Crystals of space group I-4m2: lattice parameter a, effective electron mass and elastic constant C13

This table covers 12 crystals of space group I-4m2. Their lattice parameter a, effective electron mass and elastic constant C13 were calculated in GPAW 26.7.0 at the LDA level.

\begin{tabular}{lrrr}
\hline
crystal & a (Å) & electron mass (mₑ) & C13 (GPa) \\
\hline
BeCd2Se3 & 3.97 & 0.108 & 57 \\
BeCd2Te2S & 4.14 & 0.132 & 49 \\
ZrGeO4 & 3.77 & 0.613 & 148 \\
AlIn2AsP2 & 4.07 & 0.082 & 58 \\
AlGa2P2N & 3.63 & 0.157 & 89 \\
HfGeO4 & 3.78 & 0.516 & 154 \\
Sc2SeO2 & 3.71 & 0.206 & 86 \\
AlGa2SbP2 & 4.00 & 0.109 & 57 \\
Al2GaAs2P & 3.94 & 0.331 & 61 \\
MgZn2Se3 & 3.99 & 0.121 & 54 \\
ScTaO4 & 3.89 & 0.463 & 132 \\
MgCd2Te2S & 4.37 & 0.118 & 43 \\
\hline
\end{tabular}

In this set, the elastic constant C13 is highest for HfGeO4 (154 GPa) and lowest for MgCd2Te2S (43 GPa). Broadly, a higher elastic constant C13 goes with a smaller lattice parameter a in this set. Despite an elastic constant C13 of 154 GPa, higher than the 89 GPa of AlGa2P2N, HfGeO4 has a lattice parameter a of 3.78 Å, which is larger than the 3.63 Å of AlGa2P2N.

Whether every one of these crystals can actually be made is not settled by such calculations. Some of them exist only on paper.